All values in the table are calculated. They cover the lattice parameter b and Fermi velocity of 6 crystals of space group C2/m that contain rhodium and come from PBE runs in SIESTA 5.4.2.

| crystal | b (Å) | mean Fermi velocity (×10⁵ m/s) |
|---|---|---|
| CoAu2Rh | 2.85 | 2.71 |
| RhIr3 | 2.73 | 5.42 |
| CoPt2Rh | 2.73 | 3.04 |
| CoPd2Rh | 2.72 | 2.94 |
| CoRhIr2 | 2.70 | 3.81 |
| CoNi2Rh | 2.59 | 2.87 |

In this table there is no clear relation between Fermi velocity and lattice parameter b.